## The density of states near the Fermi level and volume per atom of crystals of space group P3m1 that contain germanium from calculation

The calculations used PBE as implemented in VASP. They were carried out for 11 crystals of space group P3m1 that contain germanium. The table gives the resulting density of states near the Fermi level and volume per atom. Mean atomic masses come from the formulas alone. No calculation was needed for them.

```
crystal,mean atomic mass (u),DOS within 0.2 eV of the Fermi level (states/eV per atom),volume per atom (Å³)
La2InAu2Ge,143,0.661,25.5
Ge2Sn3C,86,0.310,24.0
Ge2SnPb3C2,114,0.355,23.8
TaSiGe2,89,0.703,23.3
Nb2GeSn,94,0.969,20.9
SrGeCO,47,0.994,19.8
Al2CdGeC,50,0.293,18.9
TaGaGeC,84,0.404,17.4
ZrSi2Ge2C,51,0.472,16.8
CoNiRuGe6,73,0.498,16.2
CdGeN2,53,0.135,14.1
```

Crystals with a larger volume per atom mostly have a higher mean atomic mass as well. An exception appears with SrGeCO and CoNiRuGe6. With 19.8 Å³, SrGeCO has the larger volume per atom, while CoNiRuGe6 has 16.2 Å³. The mean atomic mass of SrGeCO, 47 u, is lower than the 73 u of CoNiRuGe6.

A further counterexample is Ge2Sn3C compared with Nb2GeSn. The volume per atom of Ge2Sn3C is 24.0 Å³. The volume per atom of Nb2GeSn is 20.9 Å³. Even so, the mean atomic mass of Ge2Sn3C is lower: 86 u for Ge2Sn3C against 94 u for Nb2GeSn. Taken together, the 3 crystals that contain tin average 22.9 Å³ in volume per atom. The remaining crystals average 19.0 Å³.